### Mean nearest-neighbour distance and Drude plasma energy across crystals of three elements

The table lists the mean nearest-neighbour distance and Drude plasma energy of 9 crystals of three elements, calculated with r2SCAN in the unnamed code.

| crystal | structure | mean nearest-neighbour distance (Å) | Drude plasma energy (eV) |
|---|---|---|---|
| GaMo2C | R3m | 2.2693 | 5.1 |
| Al3Cu2Ag | P4/mmm | 2.6151 | 7.4 |
| InCu2Ag | P-6m2 | 2.5328 | 7.8 |
| TaAl3Ag2 | P4mm | 2.8079 | 5.0 |
| Zr3WSi2 | Fmm2 | 2.6850 | 3.7 |
| TiTaRu2 | P-6m2 | 2.6266 | 5.2 |
| TiGa2Ag | P3m1 | 2.8089 | 3.5 |
| CuAuPd2 | P3m1 | 2.6660 | 5.7 |
| TiGeSb | P4/nmm | 2.7394 | 4.0 |

Crystals with a higher Drude plasma energy mostly have a smaller mean nearest-neighbour distance. Compare Al3Cu2Ag and GaMo2C: the Drude plasma energy of Al3Cu2Ag is higher (7.4 eV against 5.1 eV), but its mean nearest-neighbour distance is larger (2.6151 Å against 2.2693 Å). TaAl3Ag2 also deviates. Its Drude plasma energy of 5.0 eV is higher than the 3.7 eV of Zr3WSi2, but its mean nearest-neighbour distance of 2.8079 Å is larger than the 2.6850 Å of Zr3WSi2. InCu2Ag has the highest Drude plasma energy in the table, 7.8 eV, and TiGa2Ag the lowest Drude plasma energy, 3.5 eV.